Calculated volumes per atom of crystals that contain carbon

The values of volumes per atom in this table are calculated, not measured. They come from r2SCAN runs in the unnamed code for 6 crystals that contain carbon. The column of mean atomic mass comes from the formula, not from the calculations.

| crystal | structure | mean atomic mass (u) | volume per atom (Å³) |
|---|---|---|---|
| ZrMoSiC | R3m | 56.82 | 14.528 |
| MgZn2C3N6 | C2/m | 22.93 | 10.680 |
| Ni2BC | Cc | 35.05 | 8.054 |
| Ta2V3MoC6 | P3m1 | 56.90 | 9.938 |
| TaNb3C4 | R-3m | 63.46 | 11.218 |
| Si8GeSn2C5 | P3m1 | 37.17 | 15.444 |

In this set, the mean atomic mass does not follow the volume per atom in any clear way. The volume per atom is largest for Si8GeSn2C5, with 15.444 Å³. It is smallest for Ni2BC, with 8.054 Å³. The calculations say nothing about whether these crystals can be made. Some have only been computed.